**Table of band gaps for crystals that contain germanium**

The following entries cover 12 crystals that contain germanium. Their band gaps are calculated values, obtained with mBJ in VASP. The calculations start from structures relaxed beforehand with PBE. Mean atomic masses are derived from the formulae, not from the calculations.

<table>
<tr><th>crystal</th><th>structure</th><th>mean atomic mass (u)</th><th>band gap (eV)</th></tr>
<tr><td>In2Ge2O7</td><td>C2/m</td><td>44</td><td>4.0</td></tr>
<tr><td>HfGeO4</td><td>P-4m2</td><td>53</td><td>2.5</td></tr>
<tr><td>Li2Be2GeS</td><td>P4mm</td><td>23</td><td>1.0</td></tr>
<tr><td>HfZnCdGeO6</td><td>R3</td><td>52</td><td>4.3</td></tr>
<tr><td>Mg2HfGeO6</td><td>R3</td><td>40</td><td>5.7</td></tr>
<tr><td>Na2In2GeS6</td><td>Cc</td><td>49</td><td>3.5</td></tr>
<tr><td>Si7Ge</td><td>I-42m</td><td>34</td><td>1.2</td></tr>
<tr><td>GeSnO4</td><td>Pmn2_1</td><td>43</td><td>2.4</td></tr>
<tr><td>ZrHf2GeO8</td><td>Pmm2</td><td>54</td><td>2.3</td></tr>
<tr><td>SiGe3O8</td><td>Pmm2</td><td>31</td><td>3.8</td></tr>
<tr><td>In2SiGeO7</td><td>Cm</td><td>40</td><td>4.4</td></tr>
<tr><td>SiGeO4</td><td>F-43m</td><td>27</td><td>6.7</td></tr>
</table>

Within this set, knowing the mean atomic mass of a crystal says little about its band gap. A mean band gap of 4.0 eV is found for the 9 crystals that contain oxygen, and one of 1.9 eV for the remainder.